Using rVV10 in the unnamed code, the minimum direct gap, formation energy and mean nearest-neighbour distance were calculated for 15 crystals that contain gallium, and these values make up the table below. The column for mean atomic mass follows from the formula alone and is therefore not a calculated result.

```
crystal            minimum direct gap (eV)  formation energy (eV/atom)  mean atomic mass (u)  mean nearest-neighbour distance (Å)
GaGe2BiSe5 (P3m1)                      0.4                     -0.3118                 90.98                                2.795
GaSe (R3m)                             0.3                     -0.5590                 74.35                                2.496
Ga2PI (P3m1)                           0.6                     -0.2660                 74.33                                2.633
Ga4Se3S (Cm)                           0.5                     -0.6006                 68.48                                2.457
GaAsP2Se6 (R3)                         0.8                     -0.0874                 68.04                                2.389
GaSBr (Pmmn)                           1.4                     -0.7877                 60.56                                2.484
Ga2BrN (P-6m2)                         0.7                     -0.2767                 58.34                                2.317
AlGaS2Br2 (Pmm2)                       1.4                     -1.0213                 53.44                                2.469
GaInBN3 (Amm2)                         0.4                     -0.0029                 39.56                                1.699
AlGa2BP4 (Pmm2)                        1.4                      0.1294                 37.64                                2.120
Ga2B2AsN3 (Pmm2)                       1.1                      0.0522                 34.75                                1.728
GaBPN (P-6m2)                          0.9                     -0.0966                 31.38                                1.862
GaB2PN2 (Amm2)                         1.1                     -0.2547                 25.06                                1.588
AlGaBN3 (Amm2)                         2.0                     -0.6042                 24.92                                1.639
AlGaBN3 (P-3m1)                        1.4                     -0.2202                 24.92                                1.743
```

The two ends of the range of minimum direct gap are AlGaBN3 (Amm2), with the largest minimum direct gap of 2.0 eV, and GaSe, with the smallest minimum direct gap of 0.3 eV. The minimum direct gap and the mean atomic mass appear to be inversely linked, since a larger minimum direct gap generally comes with a lower mean atomic mass in this set. Not all crystals fit this pattern, as the case of GaSBr and GaBPN shows: the minimum direct gap of GaSBr is larger (1.4 eV against 0.9 eV), while its mean atomic mass is higher (60.56 u against 31.38 u).